**Calculated formation energy and maximum atomic spin moment for crystals of space group P6_3mc**

Calculated quantities: formation energy and maximum atomic spin moment. Set: 12 crystals of space group P6_3mc. Method: PBE+U. Program: VASP. The column for mean atomic mass is derived from the composition alone.

| crystal | formation energy (eV/atom) | max. spin moment of an atom (μB) | mean atomic mass (u) |
|---|---|---|---|
| RbVCd4O7 | -1.570 | 0.0 | 54 |
| LiGdSn | -0.647 | 7.0 | 94 |
| K2MnF6 | -2.911 | 3.0 | 27 |
| MgCr3CdO8 | -2.095 | 2.3 | 32 |
| CsCrTe2O6 | -1.831 | 2.9 | 54 |
| Na3Eu3GeAs4 | -0.738 | 6.8 | 82 |
| Sr3VBO7 | -3.012 | 0.0 | 36 |
| Na3Gd3IrAs4 | -0.759 | 7.0 | 94 |
| Ni4OF6 | -1.877 | 1.9 | 33 |
| Cs3K3FeO4 | -1.291 | 4.1 | 58 |
| LiEuSn | -0.510 | 6.8 | 93 |
| Cr3AgF10 | -2.551 | 2.9 | 32 |

In general, where the maximum atomic spin moment is larger, the formation energy is higher too. Compare K2MnF6 (maximum atomic spin moment 3.0 μB, formation energy -2.911 eV/atom) with RbVCd4O7 (maximum atomic spin moment 0.0 μB, formation energy -1.570 eV/atom). Here the crystal with the larger maximum atomic spin moment has the lower formation energy.